### Electron affinity, minimum direct gap and ionisation energy of films that contain zirconium

Below are electron affinity, minimum direct gap and ionisation energy for 14 films that contain zirconium. All values come from HSE06@PBE calculations run in GPAW. All structures were taken from an earlier relaxation with r2SCAN.

```
crystal         crystal structure    film  electron affinity (eV)  minimum direct gap (eV)  ionisation energy (eV)
ZrHfSe4(010)               P2_1/m   5.9 Å                   3.846                    1.644                   5.438
ZrSe2(100)                 Pca2_1  10.0 Å                   2.830                    1.937                   4.566
ZrSeO(100)                 P4/nmm   9.1 Å                   3.651                    2.017                   5.668
ZrHfS4(100)                 I-4m2  10.1 Å                   4.669                    2.494                   6.668
ZrSO(100)                  P4/nmm   9.0 Å                   3.794                    2.682                   6.476
Cs2ZrI6(111)                Fm-3m   6.7 Å                   3.053                    3.295                   6.326
ZrBN2Cl(100)                I-4m2   5.9 Å                   3.452                    3.547                   6.827
ZrSiGe2O8(010)               Cmmm   9.6 Å                   4.381                    3.837                   8.217
ZrHf3O8(100)                 Cmmm  10.3 Å                   3.565                    4.667                   8.158
ZrO2(100)                P4_2/nmc   9.0 Å                   1.438                    4.931                   6.289
SrZrO3(001)                  Pnma   8.6 Å                   1.729                    5.236                   6.965
ZrHfO4(010)                    Pc  15.7 Å                   2.838                    5.654                   8.492
ZrGeO4(001)                I4_1/a  10.5 Å                   2.907                    5.946                   8.754
ZrSiO4(110)              I4_1/amd   9.4 Å                   2.742                    6.390                   9.060
```

At 6.390 eV, the minimum direct gap of ZrSiO4(110) is the largest in the table. At 1.644 eV, that of ZrHfSe4(010) is the smallest. For most crystals, the larger the minimum direct gap, the higher the ionisation energy. ZrO2(100) and ZrHfS4(100) go against this. ZrO2(100) has the larger minimum direct gap (4.931 eV against 2.494 eV), yet its ionisation energy, 6.289 eV, is lower than that of ZrHfS4(100), 6.668 eV. SrZrO3(001) and ZrSiGe2O8(010) also run against the trend. The minimum direct gap of SrZrO3(001) is larger (5.236 eV against 3.837 eV), but the ionisation energy of SrZrO3(001), 6.965 eV, is lower than the 8.217 eV found for ZrSiGe2O8(010). Averaged over the 3 crystals that contain selenium, the minimum direct gap is 1.866 eV. For the remaining crystals it is 4.425 eV.